## Table of volume per atom and density: crystals that contain lutetium

The following table gives volume per atom and density for 10 crystals that contain lutetium. These are calculated values, obtained with VASP at the PBE level.

```
crystal              volume per atom (Å³)  density (g/cm³)
LuSc2N3 (P6/mmm)                    13.03             6.52
LuPd2O2 (I4/mmm)                    15.45             9.02
Lu4C3 (Pm-3m)                       16.81            10.38
LuVGa2 (R-3m)                       18.95             8.00
Lu4ZrO (Cmmm)                       23.61             9.46
NaLuSbH (P4/mmm)                    24.63             5.41
Lu3F2 (P6/mmm)                      27.27             6.86
Li2LuSe2Cl (P4/mmm)                 28.06             3.77
LuY2 (cubic Laves)                  32.98             5.92
Rb3LuBe2 (P6/mmm)                   38.19             3.26
```

A higher density tends to go with a smaller volume per atom, although not in every case. Lu4ZrO and LuSc2N3 are an exception: the density of Lu4ZrO is higher (9.46 g/cm³ against 6.52 g/cm³), but its volume per atom of 23.61 Å³ is larger than that of LuSc2N3 (13.03 Å³). Lu4ZrO is the denser of the two despite its larger volume per atom, because its atoms are heavier on average: 134.52 u against 51.15 u for LuSc2N3. At the top of the range for density is Lu4C3, with 10.38 g/cm³. At the bottom is Rb3LuBe2, with 3.26 g/cm³. PBE typically overestimates volumes slightly, which leaves densities slightly underestimated.